The table below lists the effective electron mass and minimum direct gap of 7 crystals that contain tin, as calculated with LDA in CP2K. Prior to these calculations, the structures had been relaxed using rVV10. The mean atomic mass listed for each crystal is fixed by its formula rather than computed.

| crystal | structure | electron mass (mₑ) | minimum direct gap (eV) | mean atomic mass (u) |
|---|---|---|---|---|
| MgSn3O4 | P4mm | 0.50 | 1.782 | 55.55 |
| ZnSn3O4 | P4mm | 0.56 | 1.628 | 60.69 |
| GeSn3O4 | P4mm | 0.29 | 1.508 | 61.59 |
| CdSn3O4 | P4mm | 1.03 | 1.300 | 66.57 |
| Sn2SeS | Amm2 | 0.20 | 0.378 | 87.11 |
| SnPb5O6 | Pm | 0.29 | 1.466 | 104.23 |
| GeSnBi4Te8 | P-1 | 0.11 | 0.391 | 146.29 |

The smallest effective electron mass was calculated for GeSnBi4Te8, 0.11 mₑ, whereas CdSn3O4 reaches the largest effective electron mass in the set, 1.03 mₑ. When the crystals are compared in pairs, the one with the larger effective electron mass usually has the lower mean atomic mass. This does not hold for CdSn3O4 compared with MgSn3O4. With a larger effective electron mass, 1.03 mₑ versus 0.50 mₑ, CdSn3O4 nonetheless has a higher mean atomic mass, 66.57 u versus 55.55 u.